**Calculated shear modulus and longitudinal speed of sound across crystals of space group I4/mmm**

This table gathers 15 crystals of space group I4/mmm and gives the shear modulus and longitudinal speed of sound of each, as PBEsol predicts them in VASP 6.6.1.

```
crystal,shear modulus (GPa),longitudinal speed of sound (km/s)
Cs2HgO2,9.68,2.51
CrSi2,181.17,9.36
Au3Sn,8.77,2.96
Hf2Au,61.64,3.85
SrCd2Si2,28.25,4.21
InCuAu2,19.54,3.39
SrCo2Si2,68.51,5.74
FeSiGe,108.81,6.83
ZnCd2N2,28.52,4.51
Sc2Al5Rh,73.56,7.06
Li3Pd,10.76,3.79
Na3Sb,12.26,3.59
Zr2HfC3,176.22,7.39
TlCu2Se2,19.86,3.01
BaAu2Se2,16.39,3.02
```

The highest shear modulus belongs to CrSi2 (181.17 GPa) and the lowest to Au3Sn (8.77 GPa). Where the shear modulus is higher, the longitudinal speed of sound tends to be higher too. With a shear modulus of 19.86 GPa, TlCu2Se2 outranks Li3Pd at 10.76 GPa. Its longitudinal speed of sound, however, comes out lower: 3.01 km/s for TlCu2Se2 against 3.79 km/s for Li3Pd. The mean shear modulus reaches 96.69 GPa in the 4 crystals that contain silicon and 39.75 GPa in the remaining crystals.